## Calculated densities of states near the Fermi level of crystals that contain titanium

For 7 crystals that contain titanium, the densities of states near the Fermi level listed here were obtained from calculations with HSE12s, carried out in the unnamed plane-wave code. These calculations start from structures that had been relaxed with r2SCAN. The mean atomic mass is not a result of the calculations. It follows directly from the chemical formula.

| crystal | structure | mean atomic mass (u) | DOS within 0.2 eV of the Fermi level (states/eV per atom) |
|---|---|---|---|
| Ti3Pd2 | I4/mmm | 71.3 | 0.802 |
| TiNbN2 | Pmm2 | 42.2 | 0.465 |
| TiGe2 | P6_222 | 64.4 | 0.354 |
| Ti3CN2 | Immm | 30.6 | 0.284 |
| TiNiSi4 | R-3m | 36.5 | 0.273 |
| Ti3C2N | P-3m1 | 30.3 | 0.166 |
| TiB2 | P6/mmm | 23.2 | 0.117 |

Crystals with a higher density of states near the Fermi level tend, on the whole, to have a higher mean atomic mass as well. The tendency does not hold for TiNbN2 and TiGe2. With a density of states near the Fermi level of 0.465 states/eV per atom, TiNbN2 lies above TiGe2 at 0.354 states/eV per atom, yet the mean atomic mass of TiNbN2 is lower, with 42.2 u against 64.4 u.